**Net spin moment per atom and density in a set of crystals of space group R3m**

This table presents the net spin moment per atom and density of 8 crystals of space group R3m. The values were computed with PBEsol using VASP 6.6.1.

```
crystal     net moment per atom (μB)  density (g/cm³)
TiCrSiN                        0.164              5.2
MgCo4O8                        0.462              5.0
ZrHf2Cr2N5                     0.467             10.0
CdCoSe2                        0.478              6.0
CoPdTeO                        0.577              8.2
CrAgO2                         0.743              7.0
Fe2AsBr                        1.036              6.7
Mn5SeS4                        2.362              3.7
```

The density ranges from 3.7 g/cm³ for Mn5SeS4 to 10.0 g/cm³ for ZrHf2Cr2N5. No clear relation between the density and the net spin moment per atom appears in this table.